For this table we took 9 crystals that contain strontium and ran r2SCAN calculations in GPAW to get their minimum direct gaps. The structures we used had already been relaxed with LDA, a different method from the one used here. The mean atomic mass column came from the formulas, not from the calculations.

```
crystal,mean atomic mass (u),minimum direct gap (eV)
Sr2FeI6 (Fm-3m),110.3,1.338
SrCaSn2O6 (Imm2),46.1,3.194
SrCaO2 (R-3m),39.9,4.114
SrHf2PbO6 (Amm2),74.8,4.298
SrTiO3 (P4mm),36.7,2.732
SrTiO3 (cubic perovskite),36.7,2.714
BaSrHf2O6 (Amm2),67.8,4.524
BaSrTiSnO6 (F-43m),48.8,3.773
Sr2ZrPbO6 (P4/mmm),57.0,2.990
```

Here minimum direct gap did not follow mean atomic mass in either direction in any clear way. BaSrHf2O6 stood out with the largest minimum direct gap of the set, 4.524 eV, and Sr2FeI6 with the smallest minimum direct gap, 1.338 eV.